This table holds calculated formation energy, density and volume per atom for 6 crystals that contain sodium. The method was PET-OMAD-S, run in UPET. The mean atomic mass is not a calculated result. It follows from the formula.

```
crystal   structure  formation energy (eV/atom)  density (g/cm³)  volume per atom (Å³)  mean atomic mass (u)
KNaGe7         P3m1                       0.006             4.96                21.230                    63
Rb5NaSe3      P-62m                      -0.908             3.17                40.050                    76
Na4MgAu        I422                      -0.089             3.14                27.608                    52
K2Na3Cl5     I4/mmm                      -1.868             2.09                25.739                    32
NaS           P-62m                      -0.840             2.06                22.154                    28
NaLiS2     P6_3/mmc                      -0.903             2.05                19.024                    24
```

Crystals with a larger volume per atom mostly have a higher mean atomic mass as well. Check K2Na3Cl5 and KNaGe7 for yourself. K2Na3Cl5 has the larger volume per atom (25.739 Å³, against 21.230 Å³ for KNaGe7), yet its mean atomic mass (32 u) is lower than that of KNaGe7 (63 u). The volume per atom is largest for Rb5NaSe3 and smallest for NaLiS2. The values are 40.050 Å³ and 19.024 Å³.